# Volume per atom, Young's modulus and maximum zone-centre phonon frequency without LO shift of crystals that contain copper

This table gathers calculated values of volume per atom, Young's modulus and maximum zone-centre phonon frequency without LO shift for 9 crystals that contain copper. The calculations used PBE and were run in VASP 6.6.1. The mean atomic mass is not a calculated result but follows directly from the formula.

| crystal | structure | mean atomic mass (u) | volume per atom (Å³) | Young's modulus (GPa) | max. phonon at Γ, no LO shift (cm⁻¹) |
|---|---|---|---|---|---|
| MgTiCu2O4 | C2/m | 32.91 | 11.7 | 134 | 684.94 |
| AlInCu2O4 | P-3m1 | 41.61 | 12.2 | 125 | 718.75 |
| Al5Ni2Cu3 | P4/mmm | 44.29 | 12.9 | 149 | 342.13 |
| CuCl | zinc blende | 49.50 | 20.0 | 30 | 133.20 |
| Cu4Br3Cl | Pm-3m | 66.17 | 19.1 | 27 | 138.93 |
| CuAgBr2 | P3m1 | 82.81 | 27.0 | 19 | 156.42 |
| CuRh | Pmma | 83.23 | 13.3 | 158 | 240.56 |
| TaCu | CsCl type | 122.25 | 15.2 | 100 | 147.00 |
| CuIrW2 | Pmm2 | 155.86 | 14.7 | 291 | 223.11 |

The Young's modulus and the volume per atom broadly move in opposite directions: where the Young's modulus is higher, the volume per atom is mostly smaller. Compare CuIrW2 and MgTiCu2O4: the Young's modulus is higher for CuIrW2 (291 GPa against 134 GPa), while the volume per atom of CuIrW2 is larger (14.7 Å³ against 11.7 Å³). We see the same departure for CuRh compared with AlInCu2O4. The Young's modulus is higher for CuRh (158 GPa against 125 GPa), yet the volume per atom is larger for CuRh (13.3 Å³ against 12.2 Å³). In this set, the Young's modulus spans 19 GPa (CuAgBr2) to 291 GPa (CuIrW2).